Comparing minimum direct gap and effective electron mass in crystals that contain nitrogen

Each row of the table is one of 9 crystals that contain nitrogen, and the columns give the minimum direct gap and effective electron mass. These numbers were not measured but calculated, with WC in FLEUR MaX-R8.1. These calculations did not relax the structures themselves. The structures had already been relaxed with PBEsol.

| crystal | structure | minimum direct gap (eV) | electron mass (mₑ) |
|---|---|---|---|
| Zr3N4 | I-43d | 0.8 | 0.4 |
| InBN2 | P3m1 | 0.8 | 0.2 |
| YGa2N3 | Immm | 1.0 | 0.1 |
| GaN | zinc blende | 1.7 | 0.2 |
| YScGaN3 | P3m1 | 1.7 | 0.4 |
| Sc2AlN3 | P-3m1 | 1.8 | 0.3 |
| YScInN3 | P3m1 | 2.0 | 0.5 |
| YAl2InN4 | C2/m | 2.0 | 0.5 |
| Sc2AlN3 | Imm2 | 2.5 | 0.9 |

If we pick out the 3 crystals that contain aluminium, their mean minimum direct gap comes to 2.1 eV. The others have a mean minimum direct gap of 1.3 eV. As a rule, crystals with a larger minimum direct gap also have a larger effective electron mass, though the rule does not hold in every case. We can see an exception when we compare GaN with Zr3N4. GaN has the larger minimum direct gap (1.7 eV against 0.8 eV), and yet its effective electron mass of 0.2 mₑ is smaller than the 0.4 mₑ of Zr3N4.